The following table gives calculated values of maximum atomic spin moment, surface energy and work function for 9 films with (100) faces. All values were obtained with PBEsol in GPAW.

| crystal | crystal structure | film | max. spin moment of an atom (μB) | surface energy (J/m²) | work function (eV) |
|---|---|---|---|---|---|
| VO2(100) | rutile | 4.6 Å | 1.00 | 0.837 | 5.44 |
| VPt3(100) | I4/mmm | 5.8 Å | 1.56 | 2.647 | 5.07 |
| Fe2Ni5(100) | C2/m | 15.0 Å | 2.70 | 2.660 | 4.92 |
| Co2NiCu(100) | I4/mmm | 6.9 Å | 1.84 | 2.511 | 4.80 |
| CoCu4(100) | C2/m | 7.3 Å | 1.53 | 2.056 | 4.78 |
| FeCo4(100) | C2/m | 10.7 Å | 2.60 | 2.901 | 4.75 |
| Fe3Ni2(100) | C2/m | 5.7 Å | 2.61 | 2.521 | 4.74 |
| MnCoSi(100) | Pnma | 11.2 Å | 3.33 | 2.597 | 4.20 |
| LiMnAs(100) | P4/nmm | 5.7 Å | 2.77 | 0.835 | 3.33 |

Of the crystals listed, MnCoSi(100) has the largest maximum atomic spin moment, at 3.33 μB, and VO2(100) the smallest maximum atomic spin moment, at 1.00 μB. Crystals with a larger work function tend, on the whole, to have a smaller maximum atomic spin moment. One departure concerns Fe2Ni5(100) and CoCu4(100). With a work function of 4.92 eV, Fe2Ni5(100) exceeds CoCu4(100) (4.78 eV), while its maximum atomic spin moment, at 2.70 μB, is larger than that of CoCu4(100), at 1.53 μB. Although the work function of CoCu4(100) (4.78 eV) is close to that of FeCo4(100) (4.75 eV), their maximum atomic spin moment differs markedly: 1.53 μB against 2.60 μB.